The following table contains estimated Vickers hardness, Poisson's ratio and density of states near the Fermi level for 6 crystals that contain boron. The values were calculated with VASP 6.6.1 at the PBE level.

| crystal | estimated Vickers hardness (GPa) | Poisson's ratio | DOS within 0.2 eV of the Fermi level (states/eV per atom) |
|---|---|---|---|
| AlB2AsP2 (P3m1) | 12.89 | 0.1950 | 0.2 |
| AlB3SbP3 (Amm2) | 8.83 | 0.2497 | 0.2 |
| AlBSbAs (R3m) | 8.00 | 0.2189 | 0.2 |
| InBAs2 (P-4m2) | 6.18 | 0.2663 | 0.0 |
| AlBSb2 (R3m) | 6.00 | 0.2354 | 0.0 |
| In2BAs3 (P3m1) | 3.69 | 0.3146 | 0.1 |

- Crystals with a higher estimated Vickers hardness tend to have a lower Poisson's ratio.
- An exception is formed by AlB3SbP3 and AlBSbAs: the estimated Vickers hardness of AlB3SbP3 (8.83 GPa) is higher than that of AlBSbAs (8.00 GPa), yet its Poisson's ratio (0.2497) is higher than that of AlBSbAs (0.2189).
- The highest Poisson's ratio in the table is found for In2BAs3 (0.3146), the lowest for AlB2AsP2 (0.1950).

It cannot be concluded from calculations of this kind that all of these crystals can be made. Some exist only on paper.